# Worked example: distance to the site's neighbours and change in volume per atom of point defects in crystals that contain phosphorus

The table lists the distance to the site's neighbours and change in volume per atom of 11 point defects in crystals that contain phosphorus. All values were calculated with r2SCAN+D3(BJ) in the unnamed code.

<table>
<tr><th>crystal</th><th>crystal structure</th><th>defect</th><th>mean distance to neighbours (Å)</th><th>change in volume (%)</th></tr>
<tr><td>MgSnAsP</td><td>I2_12_12_1</td><td>Ca-doped, cell of 40 atoms</td><td>2.779</td><td>1.491</td></tr>
<tr><td>Sn2AsPCl2</td><td>Pm</td><td>25% S</td><td>2.559</td><td>0.569</td></tr>
<tr><td>AlP</td><td>NiAs type</td><td>Si-doped, cell of 48 atoms</td><td>2.553</td><td>0.553</td></tr>
<tr><td>ZnSiP2</td><td>I-42d</td><td>10% Sn</td><td>2.471</td><td>1.794</td></tr>
<tr><td>Al2PBrCl2</td><td>P2/m</td><td>Ti-doped, cell of 24 atoms</td><td>2.432</td><td>-0.208</td></tr>
<tr><td>Al7GaP8</td><td>Pm</td><td>S-doped, cell of 32 atoms</td><td>2.419</td><td>0.009</td></tr>
<tr><td>CdSiP2</td><td>I-42d</td><td>Ga-doped, cell of 32 atoms</td><td>2.333</td><td>0.814</td></tr>
<tr><td>MgGeP2</td><td>I-42d</td><td>Be-doped, cell of 40 atoms</td><td>2.255</td><td>-2.111</td></tr>
<tr><td>Al3GaP2N2</td><td>P3m1</td><td>Zn-doped, cell of 32 atoms</td><td>2.114</td><td>-0.783</td></tr>
<tr><td>Ga6PN5</td><td>Cm</td><td>C-doped, cell of 24 atoms</td><td>1.954</td><td>0.210</td></tr>
<tr><td>AlB2PN2</td><td>Cm</td><td>12.5% O</td><td>1.421</td><td>-3.807</td></tr>
</table>

The distance to the site's neighbours ranges from 1.421 Å for AlB2PN2 with 12.5% O to 2.779 Å for Ca-doped MgSnAsP. Crystals with a larger distance to the site's neighbours mostly have a larger change in volume per atom as well. Compare Sn2AsPCl2 with 25% S and ZnSiP2 with 10% Sn. The distance to the site's neighbours is larger for Sn2AsPCl2 with 25% S, 2.559 Å against 2.471 Å. Still, the change in volume per atom of Sn2AsPCl2 with 25% S is smaller, 0.569 % against 1.794 %. Another exception is Si-doped AlP compared with Ga-doped CdSiP2. Its distance to the site's neighbours is larger: 2.553 Å, while Ga-doped CdSiP2 has 2.333 Å. Still, its change in volume per atom of 0.553 % is smaller than the 0.814 % of Ga-doped CdSiP2. On average, the distance to the site's neighbours is 1.830 Å for the crystals that contain nitrogen, of which there are 3. It is 2.475 Å for the rest.